Listed here are 6 films that contain sulfur together with their minimum direct gap and electron affinity, each obtained from an optB88-vdW calculation in CP2K. Structural relaxation was done separately, with PBE, prior to the calculations reported here.

```
crystal         crystal structure    film  minimum direct gap (eV)  electron affinity (eV)
Cu3AuSO(11-20)                R3m  13.1 Å                     0.95                    4.48
InCuSeS(010)                   Cc   4.1 Å                     1.29                    4.22
Pb6SeS5(010)                 C2/m  19.2 Å                     0.24                    4.18
NaS2(110)                   I-42d  10.3 Å                     1.76                    3.64
Pb2SeS(11-20)                R-3m   8.6 Å                     1.36                    3.53
NaYS2(11-20)                 R-3m   8.0 Å                     2.47                    2.82
```

There is a broad tendency for the electron affinity to move opposite to the minimum direct gap, so that a larger minimum direct gap mostly comes with a smaller electron affinity. Not every pair follows it, however. For Cu3AuSO(11-20) the minimum direct gap is 0.95 eV and for Pb6SeS5(010) it is 0.24 eV, so Cu3AuSO(11-20) has the larger minimum direct gap, but its electron affinity of 4.48 eV is larger than the 4.18 eV found for Pb6SeS5(010).